## Table of crystals that contain hydrogen with density, volume per atom and band gap

Below are 10 crystals that contain hydrogen. The columns give their density, volume per atom and band gap. These values come from PBE+D3 calculations in CP2K 2026.2. The mean atomic mass is not a calculated result. It follows from the formula.

```json
[
  {"crystal": "AlH3", "structure": "Fd-3m", "density (g/cm³)": 1.10, "mean atomic mass (u)": 8, "volume per atom (Å³)": 11.36, "band gap (eV)": 3.2},
  {"crystal": "Li5PH2", "structure": "P4/mmm", "density (g/cm³)": 1.07, "mean atomic mass (u)": 8, "volume per atom (Å³)": 13.11, "band gap (eV)": 0.8},
  {"crystal": "LiHN2O6", "structure": "R32", "density (g/cm³)": 2.31, "mean atomic mass (u)": 13, "volume per atom (Å³)": 9.48, "band gap (eV)": 0.0},
  {"crystal": "AlHO2", "structure": "Cmc2_1", "density (g/cm³)": 3.12, "mean atomic mass (u)": 15, "volume per atom (Å³)": 7.98, "band gap (eV)": 5.4},
  {"crystal": "GaH3", "structure": "Fd-3m", "density (g/cm³)": 2.42, "mean atomic mass (u)": 18, "volume per atom (Å³)": 12.46, "band gap (eV)": 0.3},
  {"crystal": "K4HBr3", "structure": "P4/mmm", "density (g/cm³)": 2.38, "mean atomic mass (u)": 50, "volume per atom (Å³)": 34.70, "band gap (eV)": 3.5},
  {"crystal": "CsCdH3", "structure": "cubic perovskite", "density (g/cm³)": 5.18, "mean atomic mass (u)": 50, "volume per atom (Å³)": 15.91, "band gap (eV)": 0.0},
  {"crystal": "Na3HI2", "structure": "P4/mmm", "density (g/cm³)": 2.81, "mean atomic mass (u)": 54, "volume per atom (Å³)": 31.94, "band gap (eV)": 3.3},
  {"crystal": "AsHSe3", "structure": "R-3", "density (g/cm³)": 5.68, "mean atomic mass (u)": 63, "volume per atom (Å³)": 18.31, "band gap (eV)": 0.0},
  {"crystal": "AsTe3H", "structure": "R-3", "density (g/cm³)": 6.37, "mean atomic mass (u)": 92, "volume per atom (Å³)": 23.90, "band gap (eV)": 0.0}
]
```

The largest volume per atom belongs to K4HBr3, with 34.70 Å³. The smallest belongs to AlHO2, with 7.98 Å³. Crystals with a higher mean atomic mass mostly have a larger volume per atom as well. This is a tendency, not a strict rule. An exception: AlHO2 has a mean atomic mass of 15 u, above the 8 u of Li5PH2. Its volume per atom, 7.98 Å³, is smaller than the 13.11 Å³ of Li5PH2. AsHSe3 and K4HBr3 likewise go against the tendency. The mean atomic mass of AsHSe3 (63 u) is higher than that of K4HBr3 (50 u). Even so, the volume per atom of AsHSe3 (18.31 Å³) is smaller than that of K4HBr3 (34.70 Å³).

The band gaps here come from PBE+D3. Such band gaps are usually smaller than measured ones.